## Density, density of states near the Fermi level, volume per atom and degree of spin polarisation near the Fermi level across a set of crystals of space group R-3

Below are density, density of states near the Fermi level, volume per atom and degree of spin polarisation near the Fermi level for 7 crystals of space group R-3. Every value is a calculated result. The calculations used rev-vdW-DF2 and were run in VASP.

| crystal | density (g/cm³) | DOS within 0.2 eV of the Fermi level (states/eV per atom) | volume per atom (Å³) | degree of spin polarisation (%) |
|---|---|---|---|---|
| MnPSe3 | 4.8 | 0.420 | 22.550 | 52.23 |
| ReCl6 | 4.0 | 0.630 | 23.597 | 69.69 |
| TiCl3 | 2.9 | 0.679 | 22.356 | 99.87 |
| NiPSe3 | 5.2 | 0.718 | 20.910 | 5.05 |
| FeBr3 | 4.5 | 0.749 | 26.981 | 5.63 |
| MnPTe3 | 6.3 | 0.833 | 24.575 | 55.78 |
| VCl3 | 3.0 | 0.957 | 21.834 | 100.00 |

The density ranges from 2.9 g/cm³ for TiCl3 to 6.3 g/cm³ for MnPTe3. The data show an inverse tendency. A higher degree of spin polarisation near the Fermi level generally comes with a lower density. MnPTe3 and FeBr3 are an example of an exception. Although the degree of spin polarisation near the Fermi level of MnPTe3 is higher, at 55.78 % against 5.63 %, its density is higher, at 6.3 g/cm³ against 4.5 g/cm³. The 3 crystals that contain chlorine have a mean density of 3.3 g/cm³. The other crystals have a mean density of 5.2 g/cm³.